### Computed elastic constant C11 and elastic constant C12 for crystals that contain zirconium

We calculated the elastic constant C11 and elastic constant C12 of 11 crystals that contain zirconium. The calculations used MACE-MPA-0 and were run in MACE 0.3.16.

| crystal | C11 (GPa) | C12 (GPa) |
|---|---|---|
| ZrMoN2 (P6_3/mmc) | 506 | 229.6 |
| Zr5C2N3 (I4/mmm) | 466 | 165.9 |
| ZrV2Si2 (I4/mmm) | 141 | 152.8 |
| Ca2ZrTiO6 (P4/mmm) | 281 | 139.9 |
| Zr2HfS6 (I4/mmm) | 120 | 119.5 |
| Zr4AlCdC2 (P-6m2) | 214 | 84.8 |
| ZrHgCO (P3m1) | 123 | 84.2 |
| ZrHgSeO2 (P4/mmm) | 308 | 72.7 |
| Ca3ZrAs2C (P-6m2) | 46 | 69.2 |
| ZrSi2Ge3 (I-4m2) | 80 | 31.3 |
| MgZrBi2 (R-3m) | 83 | 26.8 |

Crystals with a higher elastic constant C12 mostly have a higher elastic constant C11 as well. Compare ZrV2Si2 with ZrHgSeO2. The elastic constant C12 is 152.8 GPa for ZrV2Si2 and 72.7 GPa for ZrHgSeO2. The elastic constant C11 is 141 GPa for ZrV2Si2 and 308 GPa for ZrHgSeO2, so it is lower for the crystal with the higher elastic constant C12.